### Table of mean nearest-neighbour distance and density for crystals that contain nitrogen

I calculated the mean nearest-neighbour distance and density of 9 crystals that contain nitrogen with SCAN, using VASP, and collect the results in the table below. Unlike the other columns, the mean atomic mass is not a result of the calculations but is fixed by the formula.

```
crystal     structure  mean atomic mass (u)  mean nearest-neighbour distance (Å)  density (g/cm³)
Si2N2O         Cmc2_1                    20                                 1.66              2.8
Al2InN3            Cm                    35                                 1.93              4.9
AlGaInN3           Cm                    42                                 1.94              5.7
Cr3GaN          Pm-3m                    48                                 2.05              7.3
HfTiCrN3         I4mm                    53                                 2.06              8.8
MgTiN2           R-3m                    25                                 2.11              4.3
AlSbAsN          P3m1                    59                                 2.14              4.9
Zr3Hf2TaN6       P3m1                    75                                 2.24             10.8
In2PN           P-4m2                    69                                 2.30              5.7
```

On the whole, the mean atomic mass rises with the mean nearest-neighbour distance: where the mean nearest-neighbour distance is larger, the mean atomic mass is mostly higher too. I find a departure from this tendency in MgTiN2 and AlGaInN3. The mean nearest-neighbour distance is 2.11 Å for MgTiN2 and 1.94 Å for AlGaInN3, so it is larger for MgTiN2, yet the mean atomic mass of MgTiN2, 25 u, is lower than the 42 u of AlGaInN3. Of the crystals in the table, In2PN has the largest mean nearest-neighbour distance, 2.30 Å, and Si2N2O has the smallest, 1.66 Å.